Computed elastic constant C13, Young's modulus and mean nearest-neighbour distance for crystals that contain ruthenium

Using PET-OMAD-S in UPET 0.3.1, we calculated the elastic constant C13, Young's modulus and mean nearest-neighbour distance of 9 crystals that contain ruthenium, and the results are collected in the table below.

| crystal | structure | C13 (GPa) | Young's modulus (GPa) | mean nearest-neighbour distance (Å) |
|---|---|---|---|---|
| Ta2PtRu | I4/mmm | 202 | 230.3 | 2.7862 |
| Ta2CuRu | I4/mmm | 194 | 157.8 | 2.7375 |
| Nb2CuRu | P4/mmm | 170 | 123.1 | 2.7126 |
| TiTa4Ru5 | P4/mmm | 219 | 204.5 | 2.6908 |
| PtRu5 | P-6m2 | 187 | 401.0 | 2.6168 |
| CuAgRu | I4mm | 148 | 156.8 | 2.6091 |
| Al2CuRu3 | P-3m1 | 115 | 234.7 | 2.5421 |
| AlCuRu | I4mm | 167 | 153.6 | 2.5323 |
| Zr3Hf3RuN7 | I4mm | 109 | 358.7 | 2.1889 |

As a loose trend, the mean nearest-neighbour distance is larger in those crystals whose elastic constant C13 is higher. The trend is not without exceptions. The elastic constant C13 of TiTa4Ru5 is higher than that of Ta2CuRu, 219 GPa compared with 194 GPa, but the mean nearest-neighbour distance of TiTa4Ru5 is smaller: 2.6908 Å against 2.7375 Å.